### The mean nearest-neighbour distance and surface energy of films with (100) faces

For 9 films with (100) faces, the mean nearest-neighbour distance and surface energy were calculated with PET-MAD-S 1.6 in UPET 0.3.1, and the results are collected in the following table.

| crystal | crystal structure | film | mean nearest-neighbour distance (Å) | surface energy (J/m²) |
|---|---|---|---|---|
| PdSe2(100) | Pbca | 6.3 Å | 2.4599 | 0.23 |
| PbBrF(100) | P4/nmm | 8.3 Å | 2.5456 | 0.29 |
| ZnCd2Te3(100) | I-4m2 | 9.1 Å | 2.7032 | 0.29 |
| MgF2(100) | rutile | 6.9 Å | 1.9374 | 0.87 |
| Si3Ge2C(100) | Imm2 | 5.5 Å | 2.0382 | 1.23 |
| Sr2ZrTiO6(100) | I4/m | 8.4 Å | 2.0471 | 1.25 |
| YSc5N6(100) | C2/m | 20.6 Å | 2.2200 | 1.60 |
| TiAu4(100) | I4/m | 12.9 Å | 2.7902 | 1.63 |
| CuPt(100) | C2/m | 14.6 Å | 2.5640 | 2.00 |

The surface energy and the mean nearest-neighbour distance do not appear to be related in any clear way for the crystals listed here. Although YSc5N6(100) and TiAu4(100) hardly differ in the surface energy, at 1.60 J/m² and 1.63 J/m², a clear difference is seen in the mean nearest-neighbour distance, at 2.2200 Å and 2.7902 Å.